# Results for crystals of space group Amm2 that contain oxygen: effective hole mass, effective electron mass and band gap

We ran PBE calculations in GPAW 26.7.0 for 6 crystals of space group Amm2 that contain oxygen, and the table shows the resulting effective hole mass, effective electron mass and band gap. The geometries going into these calculations come from a prior relaxation with PBEsol. The mean atomic mass is not a calculated result. It follows directly from the formula.

| crystal | hole mass (mₑ) | electron mass (mₑ) | mean atomic mass (u) | band gap (eV) |
|---|---|---|---|---|
| SrCaTi2O6 | 1.25 | 0.647 | 31.9 | 2.1 |
| BaZr2PbO6 | 1.43 | 0.636 | 62.3 | 3.5 |
| Hf3SnO8 | 1.49 | 0.539 | 65.2 | 3.1 |
| BaSn2PbO6 | 1.41 | 0.239 | 67.8 | 1.2 |
| VPb2BiO6 | 0.82 | 0.754 | 77.0 | 1.2 |
| BaHf2PbO6 | 1.62 | 0.913 | 79.8 | 3.7 |

Crystals with a larger band gap tend to have a larger effective hole mass as well, though not in every case. One exception is SrCaTi2O6. Its band gap is larger than that of BaSn2PbO6 (2.1 eV against 1.2 eV), yet its effective hole mass is smaller (1.25 mₑ against 1.41 mₑ).